This table lists the density, elastic constant C12, volume per atom and shear modulus of 6 crystals with the zinc-blende structure, calculated with RPBE+D3 in VASP.

| crystal | density (g/cm³) | C12 (GPa) | volume per atom (Å³) | shear modulus (GPa) |
|---|---|---|---|---|
| InSb | 5.45 | 30.0 | 36.05 | 18.49 |
| GaBi | 7.00 | 29.8 | 33.06 | 20.16 |
| InAs | 5.37 | 39.1 | 29.33 | 23.12 |
| GaSb | 5.37 | 34.1 | 29.60 | 29.56 |
| InP | 4.61 | 46.6 | 26.25 | 29.86 |
| InN | 6.63 | 98.3 | 16.13 | 46.42 |

Of the crystals listed, InN has the highest elastic constant C12 (98.3 GPa) and GaBi the lowest (29.8 GPa). Crystals with a larger volume per atom tend to have a lower elastic constant C12, although the relation is not strict. One case that departs from this is InSb, whose volume per atom of 36.05 Å³ exceeds the 33.06 Å³ of GaBi, while its elastic constant C12 of 30.0 GPa is higher than the 29.8 GPa of GaBi.